### Results for crystals of space group P-3m1: mean nearest-neighbour distance, electronic permittivity and density

For 9 crystals of space group P-3m1, the mean nearest-neighbour distance, electronic permittivity and density come from calculations with PBEsol in the unnamed code. The table collects them. The mean atomic mass comes from the formula, not from the calculations.

| crystal | mean atomic mass (u) | mean nearest-neighbour distance (Å) | electronic relative permittivity | density (g/cm³) |
|---|---|---|---|---|
| MgBe2As2 | 38.43 | 2.38 | 10.809 | 4.071 |
| MgBe2P2 | 20.86 | 2.29 | 9.771 | 2.461 |
| SrCa2F6 | 31.31 | 2.35 | 2.314 | 3.674 |
| K2Al2Sb2O7 | 37.51 | 1.96 | 3.206 | 3.627 |
| K3NaTe2O8 | 37.39 | 2.04 | 2.776 | 3.554 |
| CsAu3Se2 | 146.96 | 2.66 | 6.808 | 8.245 |
| As2O3 | 39.57 | 2.12 | 11.149 | 5.745 |
| Cs2LiGaF6 | 45.65 | 2.16 | 2.291 | 4.495 |
| Y2Se3 | 82.95 | 2.82 | 8.954 | 5.343 |

In general, a higher density goes with a higher mean atomic mass. SrCa2F6 and K2Al2Sb2O7 break the tendency. With 3.674 g/cm³, SrCa2F6 has a higher density than K2Al2Sb2O7, which has 3.627 g/cm³. Yet the mean atomic mass of SrCa2F6, 31.31 u, is lower than that of K2Al2Sb2O7, 37.51 u. The density follows from the mean atomic mass over the volume per atom. For mass in u and volume in Å³, the factor 1.6605 converts the result to g/cm³.